**Lattice parameter c, band gap and mean nearest-neighbour distance of crystals with the rutile structure that contain oxygen**

I ran AM05 calculations in SIESTA on 6 crystals with the rutile structure that contain oxygen to get their lattice parameter c, band gap and mean nearest-neighbour distance. The table gives the results. Band gaps calculated with AM05 are usually smaller than measured ones.

| crystal | c (Å) | band gap (eV) | mean nearest-neighbour distance (Å) |
|---|---|---|---|
| ZrO2 | 3.2504 | 3.456 | 2.1016 |
| HfO2 | 3.2062 | 3.832 | 2.0799 |
| TiO2 | 2.9479 | 1.815 | 1.9454 |
| GeO2 | 2.9184 | 0.926 | 1.9009 |
| SiO2 | 2.6826 | 5.197 | 1.7667 |
| WO2 | 2.6779 | 0.000 | 1.9694 |

The lattice parameter c ranges from 2.6779 Å for WO2 to 3.2504 Å for ZrO2. There is a tendency for the mean nearest-neighbour distance to be larger in crystals whose lattice parameter c is larger, but it does not hold for every pair.

GeO2 does not fit this: its lattice parameter c is larger than that of WO2 (2.9184 Å against 2.6779 Å), yet its mean nearest-neighbour distance is smaller (1.9009 Å against 1.9694 Å). Down the group, in TiO2 2.9479 Å, ZrO2 3.2504 Å, HfO2 3.2062 Å, the lattice parameter c changes direction along the way.